GPAW 26.7.0 calculations at the LDA level gave the band gap and effective electron mass of 10 crystals of four elements shown in the table. The geometries were taken from earlier relaxations with PBEsol. Values of the mean atomic mass follow from the composition and were not obtained from the calculations.

| crystal | mean atomic mass (u) | band gap (eV) | electron mass (mₑ) |
|---|---|---|---|
| Ba2HfTiO6 (Amm2) | 59.7 | 2.7 | 2.2 |
| SiGeSn2O8 (P3) | 38.8 | 2.7 | 0.6 |
| Ba3Hf2TiO9 (P-3m1) | 64.1 | 2.6 | 0.6 |
| CsNaTa2O6 (Amm2) | 61.4 | 2.2 | 0.5 |
| RbLiTa2O6 (Fm-3m) | 55.0 | 2.1 | 0.4 |
| Al2Ga3InP6 (P-4m2) | 47.0 | 1.3 | 0.3 |
| ZrHfPb2O6 (P4mm) | 78.0 | 2.1 | 0.3 |
| MgAl4HgO8 (F-43m) | 32.9 | 2.5 | 0.3 |
| SiGeSn2O8 (Pmmm) | 38.8 | 1.0 | 0.2 |
| Al2Ga3InN6 (P31m) | 38.5 | 2.2 | 0.2 |

Crystals with a larger band gap mostly also have a larger effective electron mass. One exception is Al2Ga3InN6. Its band gap is larger than that of Al2Ga3InP6 (2.2 eV against 1.3 eV), but its effective electron mass, 0.2 mₑ, is smaller than that of Al2Ga3InP6, 0.3 mₑ.

MgAl4HgO8 and RbLiTa2O6 form another exception. Although MgAl4HgO8 has a larger band gap than RbLiTa2O6 (2.5 eV and 2.1 eV), the effective electron mass of MgAl4HgO8 (0.3 mₑ) is smaller than that of RbLiTa2O6 (0.4 mₑ). The 3 crystals that contain hafnium have a mean effective electron mass of 1.0 mₑ. For the others, the mean is 0.4 mₑ.